The table below lists the gap between filled and empty levels and defect formation energy of 9 point defects in crystals that contain oxygen, as calculated with PBEsol in Quantum ESPRESSO 7.5.

| crystal | crystal structure | defect | gap between filled and empty levels (eV) | defect formation energy (eV) |
|---|---|---|---|---|
| AlGaO3 | R-3 | Al-on-Ga antisite, cell of 40 atoms | 4.152 | −2.882 |
| SiGeO4 | C222_1 | O vacancy (site 1 of 2), cell of 23 atoms | 4.470 | 3.971 |
| NaLiTa2O6 | R3 | He interstitial, cell of 41 atoms | 4.517 | 0.972 |
| Al2SiO5 | Pnma | Al vacancy (4-fold site), cell of 31 atoms | 0.105 | 12.906 |
| MgZnO2 | C2 | O vacancy (next to 2 Mg and 2 Zn), cell of 35 atoms | 1.646 | 4.815 |
| La5YO9 | R3 | O vacancy (site 5 of 5), cell of 29 atoms | 0.513 | 6.528 |
| Zr2HfTiO8 | Pm | O vacancy (site 6 of 8), cell of 23 atoms | 0.605 | 5.377 |
| ZrTi3O8 | Pm | O vacancy (site 7 of 8), cell of 23 atoms | 0.501 | 6.043 |
| LiInO2 | I4_1/amd | Li vacancy, +1.2% biaxial strain in the (001) plane, cell of 31 atoms | 0.000 | 4.599 |

Of the crystals listed, the Al vacancy in Al2SiO5 has the highest defect formation energy, at 12.906 eV, and the Al-on-Ga antisite in AlGaO3 the lowest defect formation energy, at −2.882 eV. As a rule, though with some exceptions, the crystals with a higher defect formation energy are those with a smaller gap between filled and empty levels. The O vacancy in La5YO9 departs from this tendency. Its defect formation energy is higher than that of the Li vacancy in LiInO2 (6.528 eV against 4.599 eV), yet its gap between filled and empty levels is larger (0.513 eV against 0.000 eV).

Only neutral defects are treated here, and their energies are referenced to the pure elements with which atoms are exchanged.